We calculated the formation energy and maximum atomic spin moment of 9 crystals that contain oxygen with PBE+U, using VASP, and list them in the table. The column with the mean atomic mass comes from the formula of each crystal, not from the calculations.

| crystal | structure | formation energy (eV/atom) | mean atomic mass (u) | max. spin moment of an atom (μB) |
|---|---|---|---|---|
| Sr2LuV2O7 | I4mm | -3.08 | 47 | 1.80 |
| BaY2Mn2O7 | I4/mmm | -3.00 | 45 | 3.96 |
| CaNbCrO5 | C2/c | -2.82 | 33 | 2.85 |
| La3ZrFe5O14 | P321 | -2.71 | 44 | 4.23 |
| Sr2NiGe2O7 | P2_12_12 | -2.47 | 41 | 1.80 |
| Na2Cr2B2O7 | P2_1/m | -2.36 | 22 | 2.96 |
| KCoSiO4 | Cc | -2.33 | 27 | 3.06 |
| Mn2NiO2F5 | P-1 | -2.25 | 30 | 3.89 |
| LiMnCuO3 | C2/m | -1.70 | 29 | 3.80 |

Among these crystals, Sr2LuV2O7 has the lowest formation energy, -3.08 eV/atom, and LiMnCuO3 the highest, -1.70 eV/atom. Crystals with a higher mean atomic mass tend to have a lower formation energy. Mn2NiO2F5 and Na2Cr2B2O7 provide a counterexample. The mean atomic mass of Mn2NiO2F5 is higher (30 u against 22 u), but the formation energy of Mn2NiO2F5 is higher (-2.25 eV/atom against -2.36 eV/atom).